Below are 11 crystals of space group Cmmm. For each one, LAMMPS calculations at the MEAM level give the shear modulus and volume per atom shown.

<table>
<tr><th>crystal</th><th>shear modulus (GPa)</th><th>volume per atom (Å³)</th></tr>
<tr><td>CoNi3</td><td>95.01</td><td>11.0</td></tr>
<tr><td>FeCoNi6</td><td>90.38</td><td>11.1</td></tr>
<tr><td>MnFe2Ni9</td><td>84.26</td><td>11.3</td></tr>
<tr><td>FeCoNi2</td><td>82.65</td><td>11.3</td></tr>
<tr><td>MnFe2Co3</td><td>68.80</td><td>11.6</td></tr>
<tr><td>Fe4Co3Ni</td><td>69.18</td><td>11.6</td></tr>
<tr><td>Cr5Ni</td><td>116.99</td><td>11.7</td></tr>
<tr><td>MnFe3</td><td>77.10</td><td>11.9</td></tr>
<tr><td>Ni3Pd</td><td>77.31</td><td>12.1</td></tr>
<tr><td>Cu5Pt</td><td>47.50</td><td>12.4</td></tr>
<tr><td>Li5Mg3</td><td>11.13</td><td>20.0</td></tr>
</table>

In general, a larger volume per atom goes with a lower shear modulus in this table. Cr5Ni does not fit this tendency: its volume per atom is larger than that of FeCoNi2 (11.7 Å³ against 11.3 Å³), yet its shear modulus is higher, 116.99 GPa against 82.65 GPa. The 7 crystals that contain nickel have a mean shear modulus of 87.97 GPa. The others average 51.13 GPa. Of all entries, Cr5Ni shows the highest shear modulus (116.99 GPa) and Li5Mg3 the lowest (11.13 GPa). Fe4Co3Ni (11.6 Å³) and Cr5Ni (11.7 Å³) hardly differ in volume per atom. Their shear modulus values, 69.18 GPa and 116.99 GPa, differ clearly.